**Minimum direct gap, volume per atom and density of crystals that contain zinc**

This table gives minimum direct gap, volume per atom and density for 12 crystals that contain zinc. They were computed in SIESTA 5.4.2 at the optB88-vdW level.

| crystal | minimum direct gap (eV) | volume per atom (Å³) | density (g/cm³) |
|---|---|---|---|
| ZnCd2Cl6 (C2/m) | 3.764 | 23.134 | 4.0 |
| Mg3ZnO4 (C2/m) | 3.629 | 9.728 | 4.3 |
| ZnCO3 (R-3c) | 4.739 | 9.584 | 4.3 |
| Zn2SeS (P6_3mc) | 1.413 | 22.175 | 4.5 |
| ZnSiN2 (Pna2_1) | 3.835 | 10.550 | 4.8 |
| MgZn3O4 (P3m1) | 1.389 | 12.208 | 4.8 |
| ZnCdH2F2 (Cmmm) | 1.667 | 12.168 | 5.0 |
| MgZnO2 (Pmmn) | 2.889 | 9.812 | 5.1 |
| ZnCdSe2 (P3m1) | 0.618 | 27.047 | 5.2 |
| Zn2GeO4 (Cmmm) | 0.897 | 10.903 | 5.8 |
| Zn2CdO3 (P6_3mc) | 0.194 | 13.456 | 6.0 |
| CaZnBiF (P4/nmm) | 0.372 | 20.958 | 6.6 |

A higher density is, as a rule, accompanied by a smaller minimum direct gap. Compare MgZnO2 and MgZn3O4: the density is 5.1 g/cm³ for MgZnO2 and 4.8 g/cm³ for MgZn3O4, while the minimum direct gap is 2.889 eV and 1.389 eV. So the crystal with the higher density here has the larger minimum direct gap.